**Calculated mean nearest-neighbour distance, elastic constant C33 and minimum optical phonon frequency for crystals of three elements**

This table gives calculated values of the mean nearest-neighbour distance, elastic constant C33 and minimum optical phonon frequency for 12 crystals of three elements, obtained with SevenNet-l3i5 in SevenNet 0.13.0.

```
crystal    structure  mean nearest-neighbour distance (Å)  C33 (GPa)  min. optical phonon at Γ (cm⁻¹)
Cu3AuO2         R-3m                               1.8805       86.7                             57.5
YGaO3       P6_3/mmc                               2.0110      226.0                             99.5
Pt2NCl          P4_2                               2.0401       95.9                             22.6
ZnCuO2      I4_1/amd                               2.1302      173.0                            119.4
Zr5CN4        I4/mmm                               2.3042      452.4                             99.6
NaLiS2      P6_3/mmc                               2.4955       44.8                             43.1
Al2Co9Ge       P-3m1                               2.5185      319.9                             80.7
Zn2Fe3Au       P-3m1                               2.5345      232.0                             66.9
In3As2P        I-4m2                               2.6380       78.5                             54.1
Sr2Cd5Co5      P-6m2                               2.7026      119.8                             35.8
Mn2Ag3Pd3       I4mm                               2.7555      140.0                             70.2
SrHfI2         P-3m1                               3.1386       75.4                             61.1
```

Of the crystals listed, Zr5CN4 has the highest elastic constant C33, 452.4 GPa, and NaLiS2 has the lowest, 44.8 GPa. With some exceptions, the crystals with higher elastic constants C33 are also those with higher minimum optical phonon frequencies. The tendency does not hold for Sr2Cd5Co5 and SrHfI2. The elastic constant C33 of Sr2Cd5Co5, 119.8 GPa, is higher than that of SrHfI2, 75.4 GPa, but its minimum optical phonon frequency, 35.8 cm⁻¹, is lower than the 61.1 cm⁻¹ of SrHfI2.